### Volume per atom and density of crystals that contain silicon

Table of volume per atom and density, calculated with MACE-MPA-0 in MACE, covering 16 crystals that contain silicon. Mean atomic masses were taken from the formulae and are not outputs of the runs.

| crystal | structure | mean atomic mass (u) | volume per atom (Å³) | density (g/cm³) |
|---|---|---|---|---|
| PtSi | I-4m2 | 111.58 | 15.6 | 11.905 |
| PdPtIr2Si4 | Pm | 99.78 | 14.8 | 11.216 |
| Zr2TiTa5Si4 | Cmm2 | 103.95 | 16.9 | 10.236 |
| TaSiGe | Fdd2 | 93.89 | 15.3 | 10.184 |
| ZrTaSi | Ima2 | 100.09 | 17.7 | 9.366 |
| Co2PdIrSi4 | Pm | 66.11 | 13.2 | 8.345 |
| WMoSi4 | C2/m | 65.36 | 13.5 | 8.018 |
| TiTaSi2 | Cmmm | 71.25 | 15.1 | 7.812 |
| Si2Pb3C | I-4m2 | 114.96 | 25.8 | 7.394 |
| Ta2Si3C5 | R3m | 50.62 | 12.1 | 6.945 |
| CoNiSi2 | P4/mmm | 43.45 | 10.8 | 6.698 |
| Fe2SiGe | P-6m2 | 53.10 | 13.5 | 6.522 |
| TiMoSi2Ge2 | C2 | 57.54 | 14.7 | 6.513 |
| Cu2HgSiTe3Se | Cm | 102.19 | 27.7 | 6.136 |
| Co2Si5 | P4/mmm | 36.90 | 13.0 | 4.704 |
| Si7SnC8 | R3m | 25.71 | 11.2 | 3.808 |

Cu2HgSiTe3Se has the largest volume per atom, at 27.7 Å³. CoNiSi2 has the smallest, at 10.8 Å³. Most crystals with a larger volume per atom have a higher mean atomic mass too, but the trend is not strict.

Compare ZrTaSi with PtSi: ZrTaSi has the larger volume per atom (17.7 Å³ against 15.6 Å³) but the lower mean atomic mass (100.09 u against 111.58 u). TiMoSi2Ge2 and Co2PdIrSi4 likewise break the pattern. Although the volume per atom of TiMoSi2Ge2 is larger (14.7 Å³ against 13.2 Å³), its mean atomic mass is lower (57.54 u against 66.11 u). The 3 crystals that contain cobalt have a mean volume per atom of 12.3 Å³, the others one of 16.5 Å³. The volume per atom hardly differs between PdPtIr2Si4 (14.8 Å³) and TiMoSi2Ge2 (14.7 Å³), yet the mean atomic mass does: 99.78 u against 57.54 u.